What follows are the calculated minimum direct gaps of 7 crystals that contain arsenic. The method was LDA, and the program was GPAW. The geometries used here were relaxed in advance with r2SCAN. The mean atomic mass comes from the formula alone, not from the calculations.

| crystal | mean atomic mass (u) | minimum direct gap (eV) |
|---|---|---|
| LuAsO3 (R-3c) | 59.6 | 0.29 |
| AlAs (Pa-3) | 51.0 | 0.31 |
| RuAs2 (Pnnm) | 83.6 | 0.74 |
| Al3Sb2As (Imm2) | 66.6 | 1.01 |
| B6AsN5 (Cm) | 17.5 | 1.21 |
| Ag3AsS3 (R3c) | 70.7 | 1.45 |
| LiAl3As2Se2 (P-4m2) | 49.5 | 1.71 |

In this table, the mean atomic mass and the minimum direct gap show no clear relation. Of all the crystals here, LiAl3As2Se2 has the largest minimum direct gap, at 1.71 eV. LuAsO3 has the smallest, at 0.29 eV.